## Calculated maximum atomic spin moment and gap between filled and empty levels of point defects in crystals that contain nitrogen

This table holds calculated maximum atomic spin moment and gap between filled and empty levels for 8 point defects in crystals that contain nitrogen. The method was HSE06@PBE, and the program was GPAW. Structures come from an earlier relaxation with PBE.

```
crystal    crystal structure                                      defect  max. spin moment of an atom (μB)  gap between filled and empty levels (eV)
Al2GaN3                   Cm  Ga vacancy (site 2 of 2), cell of 35 atoms                               0.2                                      0.56
Zn2SiGeN4                 Pc   N vacancy (site 2 of 4), cell of 31 atoms                               0.1                                      0.83
AlGa2N3                 P3m1           Ga interstitial, cell of 37 atoms                               0.2                                      0.89
Ga3AlN4                P-43m                Ga vacancy, cell of 31 atoms                               0.2                                      0.91
Si3Ge3N8                  Pm  Si vacancy (site 2 of 3), cell of 41 atoms                               0.3                                      1.11
LiSiNO                Pca2_1         Li-on-Si antisite, cell of 32 atoms                               0.4                                      1.12
Al5GaN6                   Cm           Al interstitial, cell of 37 atoms                               0.1                                      1.13
BN                         –                              11.1% C, sheet                               0.2                                      1.72
```

The gap between filled and empty levels is largest for BN with 11.1% C and smallest for the Ga vacancy in Al2GaN3. The two values are 1.72 eV and 0.56 eV. No clear trend links the maximum atomic spin moment to the gap between filled and empty levels here. Gap between filled and empty levels: 1.11 eV for the Si vacancy in Si3Ge3N8, 1.13 eV for the Al interstitial in Al5GaN6. Maximum atomic spin moment: 0.3 μB and 0.1 μB. Close in the first, clearly apart in the second.